## Calculated band gaps for crystals of space group Cmmm that contain oxygen

Here we compare band gaps for 10 crystals of space group Cmmm that contain oxygen. The values come from calculations with PW91, run in SIESTA 5.4.2. The geometry was not relaxed here. That step used PBEsol beforehand. The mean atomic mass is not a calculated result. It follows from the formula.

| crystal | band gap (eV) | mean atomic mass (u) |
|---|---|---|
| WSO | 0.00 | 77.3 |
| Ta2O5 | 2.05 | 63.1 |
| HfSnO4 | 2.16 | 60.2 |
| WMoO4 | 0.00 | 57.3 |
| W2MoO9 | 0.18 | 50.6 |
| GeSn3O8 | 0.65 | 46.4 |
| SrYCoO4 | 0.00 | 42.8 |
| VSnO4 | 0.00 | 38.9 |
| NbVO4 | 0.00 | 34.6 |
| Mg3ZnO4 | 3.47 | 25.3 |

In this table, mean atomic mass and band gap show no clear relation. Of the crystals listed, 3 contain tungsten. On average their band gap is 0.06 eV, against 1.19 eV for the rest.